This table covers 7 crystals of space group Fmmm that contain fluorine. Their mean nearest-neighbour distance, lattice parameter c and formation energy come from PET-MAD-S 1.6 calculations run in UPET. The mean atomic mass comes from the chemical formula, not from the calculations.

<table>
<tr><th>crystal</th><th>mean nearest-neighbour distance (Å)</th><th>c (Å)</th><th>formation energy (eV/atom)</th><th>mean atomic mass (u)</th></tr>
<tr><td>Hf2Te2HF3</td><td>2.22</td><td>10.88</td><td>-2.01</td><td>83.8</td></tr>
<tr><td>Cd3Br2Cl2F2</td><td>2.38</td><td>11.42</td><td>-1.52</td><td>67.3</td></tr>
<tr><td>In2H2ClF3</td><td>2.03</td><td>9.30</td><td>-1.48</td><td>40.5</td></tr>
<tr><td>Nb2F</td><td>2.07</td><td>12.98</td><td>-1.17</td><td>68.3</td></tr>
<tr><td>V2F</td><td>1.91</td><td>11.76</td><td>-1.16</td><td>40.3</td></tr>
<tr><td>In2H2Cl3F</td><td>2.15</td><td>10.14</td><td>-0.95</td><td>44.6</td></tr>
<tr><td>Hf2Te2H3F</td><td>2.19</td><td>10.86</td><td>-0.76</td><td>79.3</td></tr>
</table>

The formation energy does not follow the lattice parameter c in any clear way here. Hf2Te2HF3 and Hf2Te2H3F have nearly the same lattice parameter c, 10.88 Å and 10.86 Å, but clearly different formation energies: -2.01 eV/atom and -0.76 eV/atom.